Films that contain zinc, calculated ionisation energy, minimum direct gap and electron affinity

Calculated ionisation energy, minimum direct gap and electron affinity of 10 films that contain zinc (PBEsol, VASP).

```json
[
  {"crystal": "ZnF2(001)", "crystal structure": "rutile", "film": "4.7 Å", "ionisation energy (eV)": 7.772, "minimum direct gap (eV)": 4.0, "electron affinity (eV)": 3.932},
  {"crystal": "Ta2ZnO6(001)", "crystal structure": "P4_2/mnm", "film": "13.7 Å", "ionisation energy (eV)": 7.277, "minimum direct gap (eV)": 2.5, "electron affinity (eV)": 4.818},
  {"crystal": "MgZn2CdS4(010)", "crystal structure": "Cm", "film": "9.8 Å", "ionisation energy (eV)": 6.169, "minimum direct gap (eV)": 2.4, "electron affinity (eV)": 3.760},
  {"crystal": "Zn3W3S4O8(001)", "crystal structure": "–", "film": "7 Å, S at the surface", "ionisation energy (eV)": 6.810, "minimum direct gap (eV)": 1.9, "electron affinity (eV)": 4.958},
  {"crystal": "ZnCdHgSe3(11-20)", "crystal structure": "P3m1", "film": "4.2 Å", "ionisation energy (eV)": 5.650, "minimum direct gap (eV)": 1.7, "electron affinity (eV)": 3.930},
  {"crystal": "ZnCd2Te3(100)", "crystal structure": "I-4m2", "film": "6.7 Å", "ionisation energy (eV)": 5.181, "minimum direct gap (eV)": 1.5, "electron affinity (eV)": 3.695},
  {"crystal": "Zn3Te2S(10-10)", "crystal structure": "–", "film": "11 Å, S at the surface", "ionisation energy (eV)": 5.427, "minimum direct gap (eV)": 1.4, "electron affinity (eV)": 4.076},
  {"crystal": "ZnSiN2(11-20)", "crystal structure": "R3m", "film": "7.6 Å", "ionisation energy (eV)": 5.567, "minimum direct gap (eV)": 1.2, "electron affinity (eV)": 4.337},
  {"crystal": "Zn2TeO(10-10)", "crystal structure": "–", "film": "7 Å, O at the surface", "ionisation energy (eV)": 5.413, "minimum direct gap (eV)": 1.1, "electron affinity (eV)": 4.348},
  {"crystal": "Mg2ZnO3(11-20)", "crystal structure": "P-3m1", "film": "4.5 Å", "ionisation energy (eV)": 4.332, "minimum direct gap (eV)": 0.5, "electron affinity (eV)": 3.848}
]
```

A larger minimum direct gap tends to go with a higher ionisation energy, with some exceptions. The trend does not hold for ZnCd2Te3(100) and ZnSiN2(11-20). ZnCd2Te3(100) has the larger minimum direct gap, 1.5 eV against 1.2 eV, but its ionisation energy is lower, 5.181 eV against 5.567 eV. At 4.0 eV, the minimum direct gap of ZnF2(001) is the largest minimum direct gap in the table. At 0.5 eV, that of Mg2ZnO3(11-20) is the smallest minimum direct gap.